# Lattice parameter a, density of states near the Fermi level and Fermi velocity of crystals of the WC type that contain aluminium

This entry records lattice parameter a, density of states near the Fermi level and Fermi velocity for 9 crystals of the WC type that contain aluminium. None of the values are measured: each comes from a PBEsol calculation in VASP.

```
crystal   a (Å)  DOS within 0.2 eV of the Fermi level (states/eV per atom)  mean Fermi velocity (×10⁵ m/s)
AlP      3.5383                                                      0.307                          11.543
TaAl     2.9078                                                      0.501                           5.797
NbAl     2.9123                                                      0.692                           4.814
LiAl     2.8266                                                      0.277                           9.324
ZnAl     2.7798                                                      0.340                          14.681
HfAl     3.0118                                                      1.060                           3.814
AlPt     2.9403                                                      0.255                           9.485
AlCo     2.7041                                                      0.666                           4.407
AlHg     3.2110                                                      0.409                          12.893
```

The lattice parameter a is largest for AlP (3.5383 Å) and smallest for AlCo (2.7041 Å). Fermi velocity and lattice parameter a do not appear to be connected in any clear way across these crystals.